Computed density, maximum atomic spin moment and mean nearest-neighbour distance of crystals that contain holmium

Calculations with the unnamed plane-wave code at the PBEsol level supply the density, maximum atomic spin moment and mean nearest-neighbour distance of the 10 crystals that contain holmium assembled in the table. The column of mean atomic masses derives from the formulas and not from the calculations.

```
crystal,density (g/cm³),max. spin moment of an atom (μB),mean atomic mass (u),mean nearest-neighbour distance (Å)
HoN (rock salt),10.70,3.86,89.5,2.404
Ho3ScN4 (Pm-3m),9.36,3.86,74.5,2.364
Ho3YN4 (Pm-3m),9.49,3.86,80.0,2.410
HoYN2 (P4/mmm),8.30,3.85,70.5,2.414
HoY3N4 (Pm-3m),7.13,3.85,61.0,2.421
LaHo3N4 (Pm-3m),9.48,3.84,86.2,2.472
HoRu2Ge2 (I4/mmm),9.78,3.63,102.5,2.577
HoFe2Sn2 (I4/mmm),8.68,3.61,102.8,2.691
HoRu2Sn2 (I4/mmm),9.51,3.56,120.9,2.738
HoIr2Sn2 (I4/mmm),12.49,3.49,157.4,2.739
```

The 6 crystals that contain nitrogen have a mean maximum atomic spin moment of 3.85 μB, compared with 3.57 μB for the remainder. Taken together, the entries show the mean nearest-neighbour distance falling as the maximum atomic spin moment grows in most cases, so that a larger maximum atomic spin moment mostly goes with a smaller mean nearest-neighbour distance.